This table shows the work function and density of states near the Fermi level of 16 films that contain silicon. None of the values is measured: all were calculated in VASP 6.6.1 with optB86b-vdW. These calculations start from structures that had been relaxed with PBE, not with the method used for the values themselves.

```json
[
  {"crystal": "CaSiGe(11-20)", "crystal structure": "R3m", "film": "11.8 Å", "work function (eV)": 3.285, "DOS within 0.2 eV of the Fermi level (states/eV per atom)": 0.22},
  {"crystal": "TiTaSiGe(010)", "crystal structure": "Cm", "film": "3.6 Å", "work function (eV)": 4.175, "DOS within 0.2 eV of the Fermi level (states/eV per atom)": 1.06},
  {"crystal": "Li2ZnSi3(11-20)", "crystal structure": "P3m1", "film": "8.1 Å", "work function (eV)": 4.213, "DOS within 0.2 eV of the Fermi level (states/eV per atom)": 0.27},
  {"crystal": "HfTiSi2Ge2(100)", "crystal structure": "C2", "film": "8.8 Å", "work function (eV)": 4.307, "DOS within 0.2 eV of the Fermi level (states/eV per atom)": 0.51},
  {"crystal": "VWSi4(100)", "crystal structure": "C2/m", "film": "15.7 Å", "work function (eV)": 4.467, "DOS within 0.2 eV of the Fermi level (states/eV per atom)": 0.58},
  {"crystal": "WSiGe(110)", "crystal structure": "I4mm", "film": "11.6 Å", "work function (eV)": 4.548, "DOS within 0.2 eV of the Fermi level (states/eV per atom)": 0.64},
  {"crystal": "TiTaSi2(11-20)", "crystal structure": "R-3m", "film": "3.6 Å", "work function (eV)": 4.551, "DOS within 0.2 eV of the Fermi level (states/eV per atom)": 0.66},
  {"crystal": "WMoSi2Ge2(100)", "crystal structure": "–", "film": "8 Å, Ge at the surface", "work function (eV)": 4.601, "DOS within 0.2 eV of the Fermi level (states/eV per atom)": 0.57},
  {"crystal": "NiRuSiGe(001)", "crystal structure": "P2_1/m", "film": "19.4 Å", "work function (eV)": 4.664, "DOS within 0.2 eV of the Fermi level (states/eV per atom)": 0.39},
  {"crystal": "Ni2SiGe(010)", "crystal structure": "P2_1/m", "film": "5.1 Å", "work function (eV)": 4.690, "DOS within 0.2 eV of the Fermi level (states/eV per atom)": 0.54},
  {"crystal": "HfCo2Si2(100)", "crystal structure": "I4/mmm", "film": "5.6 Å", "work function (eV)": 4.704, "DOS within 0.2 eV of the Fermi level (states/eV per atom)": 1.09},
  {"crystal": "NiSi(001)", "crystal structure": "P2_13", "film": "6.8 Å", "work function (eV)": 4.770, "DOS within 0.2 eV of the Fermi level (states/eV per atom)": 0.39},
  {"crystal": "PtIrSi2(001)", "crystal structure": "P2_1/m", "film": "12.2 Å", "work function (eV)": 4.827, "DOS within 0.2 eV of the Fermi level (states/eV per atom)": 0.31},
  {"crystal": "WMoSi2As2(100)", "crystal structure": "–", "film": "8 Å, As at the surface", "work function (eV)": 4.936, "DOS within 0.2 eV of the Fermi level (states/eV per atom)": 0.75},
  {"crystal": "Si2GeC(11-20)", "crystal structure": "P3m1", "film": "5.3 Å", "work function (eV)": 5.249, "DOS within 0.2 eV of the Fermi level (states/eV per atom)": 0.53},
  {"crystal": "CoSi2(111)", "crystal structure": "fluorite", "film": "9.3 Å", "work function (eV)": 5.339, "DOS within 0.2 eV of the Fermi level (states/eV per atom)": 0.69}
]
```

For these crystals the work function does not follow the density of states near the Fermi level in any clear way. Among the crystals in the table, HfCo2Si2(100) has the highest density of states near the Fermi level (1.09 states/eV per atom), and CaSiGe(11-20) has the lowest density of states near the Fermi level (0.22 states/eV per atom).